For 8 crystals of space group Pmm2 that contain phosphorus I have put together the bulk modulus, shear modulus, lattice parameter a and formation energy below. None of these numbers are measured. They come from SevenNet-0 calculations run in SevenNet 0.13.0.

| crystal | bulk modulus (GPa) | shear modulus (GPa) | a (Å) | formation energy (eV/atom) |
|---|---|---|---|---|
| TaNbP2 | 193 | 70.4 | 3.34 | -0.9248 |
| Al3BAs2P2 | 84 | 35.5 | 3.71 | -0.3366 |
| AlGa3Sb2P2 | 56 | 20.4 | 4.06 | -0.2603 |
| AlGaPN | 87 | 36.0 | 3.39 | -0.4520 |
| TaNbAsP | 169 | 59.5 | 3.36 | -0.7363 |
| AlGaSbP | 59 | 21.6 | 4.11 | -0.2940 |
| Al2In2SbAs2P | 55 | 21.7 | 4.23 | -0.3030 |
| Ta3Nb3As2P4 | 171 | 61.1 | 3.40 | -0.7945 |

The bulk modulus and the lattice parameter a mostly move in opposite directions here, with a higher bulk modulus usually meaning a smaller lattice parameter a. The tendency does not hold for AlGaSbP and AlGa3Sb2P2. Although AlGaSbP has a higher bulk modulus (59 GPa against 56 GPa), its lattice parameter a (4.11 Å) is larger than that of AlGa3Sb2P2 (4.06 Å). Al2In2SbAs2P has the largest lattice parameter a in the table, at 4.23 Å. The smallest lattice parameter a belongs to TaNbP2, at 3.34 Å.